Results for films with (0001) faces: surface energy and mean nearest-neighbour distance

What follows is a table of 15 films with (0001) faces together with their surface energy and mean nearest-neighbour distance, each value calculated with PET-OMat-S in UPET.

```
crystal        crystal structure    film  surface energy (J/m²)  mean nearest-neighbour distance (Å)
Au(0001)                     hcp  12.0 Å                  0.606                                2.916
Ir2Ru(0001)            CdI2 type   6.7 Å                  2.006                                2.643
Ti(0001)                     hcp  11.5 Å                  1.724                                2.814
TiNiO3(0001)                 R-3  18.4 Å                  1.738                                1.890
WSi2(0001)                P6_222   8.8 Å                  1.659                                2.517
W3Mo(0001)                  R-3m   5.5 Å                  3.296                                2.548
Ru(0001)                     hcp  10.7 Å                  2.455                                2.602
Zn(0001)                     hcp  12.3 Å                  0.397                                2.711
Gd2O3(0001)                P-3m1  11.7 Å                  0.704                                2.327
LiAg2(0001)                P-3m1  20.6 Å                  0.533                                2.757
LiNbO3(0001)                 R-3  14.2 Å                  0.227                                1.946
W4Mo(0001)                  R-3m  13.7 Å                  3.591                                2.657
Sr3GaN3(0001)             P6_3/m  10.7 Å                  0.471                                2.208
Fe3Sn(0001)             P6_3/mmc   8.5 Å                  1.448                                2.547
Pd(0001)                     hcp   4.6 Å                  1.244                                2.775
```

Sorting the table by mean nearest-neighbour distance does not bring the surface energy into any recognisable order.